**Crystals of space group C2/c: band gaps**

None of the values below were measured. The band gaps of these 6 crystals of space group C2/c were calculated with LDA in GPAW 26.7.0 with local orbitals. Before these calculations, the crystal structures had been relaxed with r2SCAN+D3(BJ). Unlike the other columns, the mean atomic mass needs no calculation, since the formula alone fixes it.

| crystal | band gap (eV) | mean atomic mass (u) |
|---|---|---|
| SiF4 | 7.89 | 20.8 |
| GeF4 | 5.50 | 29.7 |
| FeC5O5 | 3.53 | 17.8 |
| SnF4 | 3.00 | 38.9 |
| RuO4 | 2.13 | 33.0 |
| PbF4 | 1.42 | 56.6 |

Looking at band gap alone, SiF4 leads with 7.89 eV, and PbF4 trails with 1.42 eV. Where the band gap is larger, the mean atomic mass is mostly lower.

The tendency has exceptions, among them SiF4 and FeC5O5. Although the band gap of SiF4 is larger, at 7.89 eV against 3.53 eV, its mean atomic mass is higher: 20.8 u against 17.8 u. Consider SiF4 7.89 eV, GeF4 5.50 eV, SnF4 3.00 eV, PbF4 1.42 eV. Each step replaces one element by the one below it in the periodic table, and each step lowers the band gap.